Table of transverse speed of sound, band gap, lattice parameter a and bulk modulus for crystals of space group F-43m that contain oxygen

Each row is one of 10 crystals of space group F-43m that contain oxygen. The columns hold transverse speed of sound, band gap, lattice parameter a and bulk modulus. The values come from PBEsol calculations run in the unnamed plane-wave code.

| crystal | transverse speed of sound (km/s) | band gap (eV) | a (Å) | bulk modulus (GPa) |
|---|---|---|---|---|
| SiPb6O8 | 1.65 | 2.1 | 10.58 | 36 |
| SiSn6O8 | 2.01 | 1.3 | 10.29 | 42 |
| SiGe6O8 | 2.34 | 2.3 | 9.83 | 41 |
| Na4WMoO8 | 2.62 | 4.5 | 9.10 | 55 |
| MgIn4CdO8 | 2.82 | 1.4 | 9.08 | 140 |
| ZrSiO4 | 3.04 | 5.0 | 8.24 | 107 |
| BaSrZrTiO6 | 4.16 | 2.4 | 8.08 | 174 |
| BaSrZrPdO6 | 3.80 | 1.3 | 8.07 | 170 |
| BaSrTiNbO6 | 4.17 | 0.0 | 7.98 | 183 |
| SiGeO4 | 4.10 | 4.2 | 7.69 | 132 |

The bulk modulus ranges from 36 GPa for SiPb6O8 to 183 GPa for BaSrTiNbO6. Crystals with a higher transverse speed of sound mostly have a higher bulk modulus as well.

SiGe6O8 and SiSn6O8 are one exception to this. The transverse speed of sound of SiGe6O8 is higher (2.34 km/s against 2.01 km/s). Its bulk modulus is lower (41 GPa against 42 GPa). For the 3 crystals that contain strontium, the bulk modulus averages 176 GPa. For all others it averages 79 GPa. The band gaps here come from PBEsol. They are usually smaller than measured gaps. Some crystals in this set exist only on paper. Calculations of this kind cannot tell which ones can be made.